The 11 point defects in crystals that contain barium in the following table are characterised by their maximum gap near the Fermi level and defect formation energy, each value being the result of a calculation with r2SCAN in VASP.

| crystal | crystal structure | defect | max. gap near the Fermi level (eV) | defect formation energy (eV) |
|---|---|---|---|---|
| Ba2MgP2 | Ibam | Li interstitial, cell of 31 atoms | 1.2 | 0.61 |
| Ba2ZnN2 | I4/mmm | Li interstitial, cell of 26 atoms | 0.8 | 0.77 |
| BaSe3 | P-42_1m | Se vacancy (6-fold site), cell of 31 atoms | 1.1 | 0.89 |
| Ba2LaTaO6 | R-3 | Li interstitial, cell of 31 atoms | 4.2 | 1.89 |
| Ba2TiSnO6 | Fm-3m | O vacancy, cell of 39 atoms | 1.9 | 4.50 |
| BaSi6N8O | Imm2 | Si interstitial, cell of 33 atoms | 1.4 | 5.11 |
| Ba2CuO2F | R-3m | O vacancy, cell of 41 atoms | 1.4 | 5.17 |
| Ba3Zr2O7 | I4/mmm | O vacancy (site 3 of 3), cell of 23 atoms | 2.7 | 6.64 |
| BaSr7Ti8O24 | Pm-3m | Sr vacancy (site 3 of 3), cell of 39 atoms | 2.4 | 9.63 |
| BaSr2Ti3O9 | P-3m1 | Sr vacancy, cell of 29 atoms | 2.4 | 9.78 |
| Ba3Sn2PbO9 | P-3m1 | Ba vacancy (site 2 of 2), cell of 29 atoms | 0.4 | 10.23 |

The defect formation energies range from 0.61 eV for the Li interstitial in Ba2MgP2 up to 10.23 eV for the Ba vacancy in Ba3Sn2PbO9. No clear connection between the maximum gap near the Fermi level and the defect formation energy can be made out in this table. All defects are taken to be neutral, with energies given for the exchange of atoms with the pure elements.